# Crystals that contain nitrogen compared by phonon-limited resistivity at 300 K, minimum optical phonon frequency and shear modulus

Below are the phonon-limited resistivity at 300 K, minimum optical phonon frequency and shear modulus of 10 crystals that contain nitrogen. The values are results of PBEsol calculations carried out with the unnamed code.

```
crystal          resistivity from phonons at 300 K (μΩ cm)  min. optical phonon at Γ (cm⁻¹)  shear modulus (GPa)
TiMo3CN3 (P3m1)                                       64.4                              138                  248
Zr3CN2 (P-3m1)                                        13.5                              141                  169
Sc2HfN3 (P-3m1)                                       12.3                              142                  180
Sc2ZrN3 (P-3m1)                                       15.9                              166                  174
ZrTi2N (Cmmm)                                         17.3                              177                   91
Ti3CN2 (P-3m1)                                        14.9                              183                  206
TaNb2CN2 (Amm2)                                       22.7                              186                  206
TiVN (P4/nmm)                                         15.0                              189                  137
Nb2VCN2 (Amm2)                                        26.3                              226                  197
Ti4C3N (Pm-3m)                                        14.8                              296                  208
```

TiMo3CN3 has the highest shear modulus (248 GPa) and ZrTi2N the lowest (91 GPa). The values show no clear connection between shear modulus and phonon-limited resistivity at 300 K. Separating the 6 crystals that contain carbon from the others gives mean shear moduli of 206 GPa and 146 GPa, respectively.